We calculated the elastic constant C11 and elastic constant C33 of 13 crystals of three elements with r2SCAN+rVV10, using the unnamed plane-wave code. The results are listed below.

```
crystal  structure  C11 (GPa)  C33 (GPa)
Cd2TeSe       P3m1       66.0      77.00
ZrTaF6       Fm-3m      135.1     269.86
Pb3I5Br       P3m1       26.6      18.90
MgH2O2       P-3m1      177.1      79.71
Cu3AgO2       R-3m      108.2     113.19
ZnCoSe2      P-4m2       80.0      22.97
NaAgSe      P4/nmm       76.8      71.81
Ga2TeSe     P6_3mc       89.2      32.64
Sn3I5Br       P3m1       29.0      20.15
GaInSe2     P6_3mc       83.2      34.97
In3As2P       P3m1      111.0     118.47
YSc2N3       P-3m1      395.9     415.02
SnPb2I6      P-3m1       29.1      19.41
```

Of all entries, YSc2N3 has the highest elastic constant C11 (395.9 GPa) and Pb3I5Br the lowest elastic constant C11 (26.6 GPa). Compared pair by pair, the crystal whose elastic constant C33 is higher usually has the higher elastic constant C11 too.

Cd2TeSe and Ga2TeSe run counter to this tendency. The elastic constant C33 of Cd2TeSe (77.00 GPa) exceeds that of Ga2TeSe (32.64 GPa), whereas the elastic constant C11 of Cd2TeSe (66.0 GPa) is lower than that of Ga2TeSe (89.2 GPa). The 3 crystals that contain iodine have a mean elastic constant C11 of 28.2 GPa, the others a mean of 132.2 GPa.